# Computed volume per atom and density of crystals that contain iron

The volume per atom and density shown here for 17 crystals that contain iron were obtained by calculation, with PBE as the method and the unnamed code as the program. The mean atomic mass comes straight from the formula and is not an outcome of the calculations.

```
crystal     structure  mean atomic mass (u)  volume per atom (Å³)  density (g/cm³)
Na2FeCoF6        C2/m                    27                 12.09             3.77
FeAgC2O6          R-3                    28                 11.28             4.18
FeS2             Pa-3                    40                 13.15             5.05
Fe7Si4          P-6m2                    46                 11.88             6.39
AlFe6SbN2       Fm-3m                    51                 11.42             7.44
Zn2Fe6BN       P4/mmm                    49                 10.90             7.48
MnFeNi           I4mm                    56                 11.23             8.36
Fe5Co2Ni3      P4/mmm                    57                 11.34             8.39
MnFeCoNi5      P4/mmm                    58                 11.23             8.56
Fe2CoNi5         Pmmm                    58                 11.12             8.67
FeCoNi2        P4/mmm                    58                 11.10             8.69
FeCo3            Pmm2                    58                 11.09             8.71
Fe4NiPtB6        C2/m                    45                  8.45             8.88
Fe3Mo3N         Fd-3m                    67                 11.90             9.36
MnFe4Co2Pt     P4/mmm                    74                 12.26            10.01
FeCo3Ni3Pt      P-4m2                    75                 11.68            10.73
Fe3NiPt          P2/c                    84                 12.63            11.07
```

The density and the mean atomic mass tend to move together. A higher density usually comes with a higher mean atomic mass, but not in every case. One exception is Fe4NiPtB6 compared with Fe5Co2Ni3. Although the density of Fe4NiPtB6 is higher, at 8.88 g/cm³ against 8.39 g/cm³, its mean atomic mass of 45 u is lower than the 57 u of Fe5Co2Ni3. One might expect Fe5Co2Ni3 to be denser than Fe4NiPtB6, given its heavier atoms. They occupy more space, however (11.34 Å³ per atom compared with 8.45 Å³), and because density is mean atomic mass over volume per atom, that is enough to make Fe5Co2Ni3 the less dense crystal. The highest density in the table belongs to Fe3NiPt, at 11.07 g/cm³, and the lowest to Na2FeCoF6, at 3.77 g/cm³. Among the crystals, 4 contain platinum. Their mean density is 10.17 g/cm³, whereas that of the others is 7.31 g/cm³.